The following 11 crystals that contain indium were calculated with PET-MAD-S 1.6, using UPET 0.3.1. For each crystal the table shows the formation energy, mean nearest-neighbour distance and density.

```
crystal      structure  formation energy (eV/atom)  mean nearest-neighbour distance (Å)  density (g/cm³)
InSn3            Fm-3m                      0.1802                                3.255              7.4
InAgBi            Imm2                      0.1283                                3.130              9.6
InCuAg2          I-4m2                      0.0392                                2.849              9.7
Li3In2Bi2         C2/m                     -0.2216                                2.862              6.6
LiIn         CsCl type                     -0.3409                                2.917              5.3
Al2GaIn4As7         C2                     -0.4442                                2.518              5.1
Ga5InP6             Cm                     -0.4724                                2.371              4.3
In2TeS2         I4_1md                     -0.6654                                2.532              4.4
YInMoGeS8        I-4m2                     -0.7517                                2.298              3.5
Sc2InN3         I4/mmm                     -1.4441                                2.228              5.8
YSc2InN4          Pmm2                     -1.5645                                2.275              5.8
```

The mean nearest-neighbour distance ranges from 2.228 Å for Sc2InN3 to 3.255 Å for InSn3. The mean nearest-neighbour distance and the formation energy tend to go together in this table: a larger mean nearest-neighbour distance usually comes with a higher formation energy.

The trend does not hold for LiIn and InCuAg2. The mean nearest-neighbour distance is 2.917 Å for LiIn and 2.849 Å for InCuAg2, while the formation energy is -0.3409 eV/atom and 0.0392 eV/atom respectively, so the formation energy of LiIn is lower. With mean nearest-neighbour distances of 2.298 Å and 2.275 Å, YInMoGeS8 and YSc2InN4 are hardly different in this respect. Their formation energies, -0.7517 eV/atom and -1.5645 eV/atom, are clearly apart.